For 8 crystals of four elements, the volume per atom and formation energy were calculated with PBEsol, using VASP. The results are given in the following table. The column for the mean atomic mass was determined by the formula of each compound, not by the calculations.

| crystal | structure | volume per atom (Å³) | formation energy (eV/atom) | mean atomic mass (u) |
|---|---|---|---|---|
| Ca2ScNbO6 | P4/mmm | 12.8 | -3.092 | 31.40 |
| Ba2SrP2O8 | R-3m | 13.9 | -3.007 | 42.48 |
| La2Ti3PdO10 | I-4m2 | 11.9 | -2.952 | 42.99 |
| TiNbSn2O6 | I4mm | 12.9 | -2.209 | 47.42 |
| LuTi2S4I | P4/mmm | 24.1 | -1.330 | 65.73 |
| AlInHgSe4 | I-4 | 27.1 | -0.550 | 94.04 |
| WSnTe2S2 | Imm2 | 27.6 | -0.269 | 103.64 |
| CsZn4Sb2As | P4/mmm | 25.5 | -0.171 | 89.11 |

Of the crystals in the table, CsZn4Sb2As had the highest formation energy, at -0.171 eV/atom, and Ca2ScNbO6 the lowest, at -3.092 eV/atom. In most cases, a higher formation energy was accompanied by a higher mean atomic mass. An exception to this tendency was CsZn4Sb2As: its formation energy was higher than that of AlInHgSe4 (-0.171 eV/atom against -0.550 eV/atom), yet its mean atomic mass was lower (89.11 u against 94.04 u). Averaged over the 4 crystals that contain oxygen, the formation energy was -2.815 eV/atom, compared with -0.580 eV/atom for the remaining crystals.